# Mean nearest-neighbour distance and formation energy across a set of crystals of three elements

We calculated the mean nearest-neighbour distance and formation energy of 15 crystals of three elements with MACE-MPA-0, running the calculations in MACE 0.3.16. The table gathers the results. Note the difference in origin: the mean atomic mass follows from the formula, not from the calculations.

| crystal | structure | mean nearest-neighbour distance (Å) | formation energy (eV/atom) | mean atomic mass (u) |
|---|---|---|---|---|
| Zn5Cd3S8 | Cm | 2.395 | -0.74 | 57.5 |
| RbNaSe | Cmcm | 2.998 | -0.93 | 62.5 |
| Zr3Ge3N8 | R3 | 1.908 | -0.59 | 43.1 |
| NbAlO4 | P2_1 | 1.927 | -2.81 | 30.6 |
| Fe3Co4Pd5 | Pmmm | 2.613 | 0.00 | 77.9 |
| Ti3PdSi4 | Pm | 2.470 | -0.59 | 45.3 |
| LiInO2 | I4_1/amd | 2.197 | -1.85 | 38.4 |
| CaAl2C2 | P2/m | 2.088 | 0.15 | 23.6 |
| Cr2FeS4 | spinel | 2.306 | -0.55 | 41.2 |
| AlCuRu | Imma | 2.479 | -0.10 | 63.9 |
| Nb3CrN4 | R-3m | 2.151 | -0.81 | 48.3 |
| HfTaSi2 | P4/mmm | 2.607 | -0.34 | 103.9 |
| GdPt2Si2 | I4/mmm | 2.567 | -1.04 | 120.7 |
| In3Sb2As | Imm2 | 2.748 | -0.15 | 110.5 |
| Al3InO6 | R32 | 1.907 | -2.75 | 29.2 |

A crystal with a higher mean atomic mass will, more often than not, also have a larger mean nearest-neighbour distance. The trend breaks for GdPt2Si2 and RbNaSe: GdPt2Si2 has a higher mean atomic mass (120.7 u, against 62.5 u for RbNaSe), but the mean nearest-neighbour distance of GdPt2Si2 is smaller, at 2.567 Å against 2.998 Å.

A second case worth looking at involves Zr3Ge3N8 and LiInO2. Here Zr3Ge3N8 has the higher mean atomic mass, with 43.1 u against 38.4 u for LiInO2. Its mean nearest-neighbour distance, however, is smaller, at 1.908 Å compared with 2.197 Å for LiInO2. Of all the crystals listed, RbNaSe has the largest mean nearest-neighbour distance and Al3InO6 the smallest mean nearest-neighbour distance, with 2.998 Å and 1.907 Å.